Elastic constant C33 and lattice parameter a of crystals with the hcp structure

Using GPAW and PBE, the elastic constant C33 and lattice parameter a were calculated for 9 crystals with the hcp structure, as listed in the table below.

| crystal | C33 (GPa) | a (Å) |
|---|---|---|
| Ag | 146 | 2.9370 |
| Zr | 166 | 3.2226 |
| Hf | 196 | 3.2084 |
| Pd | 250 | 2.7660 |
| Rh | 430 | 2.7300 |
| Cu | 245 | 2.5774 |
| Mg | 68 | 3.2060 |
| Ti | 190 | 2.9359 |
| Au | 183 | 2.9434 |

Zr has the largest lattice parameter a in the table, at 3.2226 Å, and Cu the smallest, at 2.5774 Å. As a rule, the elastic constant C33 goes down as the lattice parameter a goes up, though not in every case. Hf does not fit this tendency. Its lattice parameter a is larger than that of Ag (3.2084 Å against 2.9370 Å), yet its elastic constant C33 is higher (196 GPa against 146 GPa).